**A table of computed density of states near the Fermi level and work function for films that contain cobalt**

Computed values of the density of states near the Fermi level and work function are given for 11 films that contain cobalt. We used LDA within CP2K. All structures had been relaxed with PBEsol before these calculations.

| crystal | crystal structure | film | DOS within 0.2 eV of the Fermi level (states/eV per atom) | work function (eV) |
|---|---|---|---|---|
| Mn5Al3Co10Sn2(110) | – | 10 Å, Sn at the surface | 0.86 | 4.7 |
| FeCo(010) | Cmmm | 6.0 Å | 0.91 | 4.7 |
| LaCoSi(100) | P4/nmm | 10.0 Å | 0.56 | 3.2 |
| Al3CoNi2(110) | P4/mmm | 6.0 Å | 0.62 | 4.9 |
| CoCuSn2(11-20) | P-3m1 | 6.0 Å | 0.77 | 4.7 |
| ZrCo2Si2(100) | I4/mmm | 3.7 Å | 0.93 | 4.9 |
| V2CoSe4(010) | C2/m | 6.7 Å | 0.73 | 5.0 |
| Al4Co3(010) | Cm | 6.8 Å | 1.07 | 4.1 |
| CoNiSi4(110) | I4_1/amd | 3.8 Å | 0.51 | 4.8 |
| Fe3Co(010) | Immm | 5.9 Å | 0.87 | 4.6 |
| CaCo2As2(101) | I4/mmm | 3.7 Å | 0.79 | 4.6 |

In this set, the work function does not follow the density of states near the Fermi level in any clear way.